The table below lists the mean nearest-neighbour distance and surface energy of 9 films with (110) faces, all calculated with MACE-MPA-0 in MACE.

| crystal | crystal structure | film | mean nearest-neighbour distance (Å) | surface energy (J/m²) |
|---|---|---|---|---|
| GeSnTe2(110) | P4/mmm | 12.2 Å | 2.8704 | 0.091 |
| ZnCdO2(110) | P4/mmm | 6.9 Å | 2.2042 | 0.403 |
| ZnCu(110) | CsCl type | 12.5 Å | 2.5663 | 1.025 |
| RuO2(110) | rutile | 9.5 Å | 1.9498 | 1.115 |
| CoSi(110) | CsCl type | 9.7 Å | 2.3449 | 1.127 |
| ScVAl2(110) | Pmmm | 6.9 Å | 2.6555 | 1.205 |
| TiNbRu2(110) | P4/mmm | 4.4 Å | 2.6102 | 2.120 |
| TaW(110) | CsCl type | 11.5 Å | 2.7708 | 2.957 |
| Ni(110) | fcc | 6.1 Å | 2.3678 | 3.043 |

A quick scan shows that the mean nearest-neighbour distance ranges from 1.9498 Å for RuO2(110) up to 2.8704 Å for GeSnTe2(110). Comparing mean nearest-neighbour distance and surface energy in this table, no clear relation between the two appears. Look at CoSi(110) next to Ni(110). Both have about the same mean nearest-neighbour distance (2.3449 Å against 2.3678 Å), but the surface energy is 1.127 J/m² for CoSi(110) and 3.043 J/m² for Ni(110).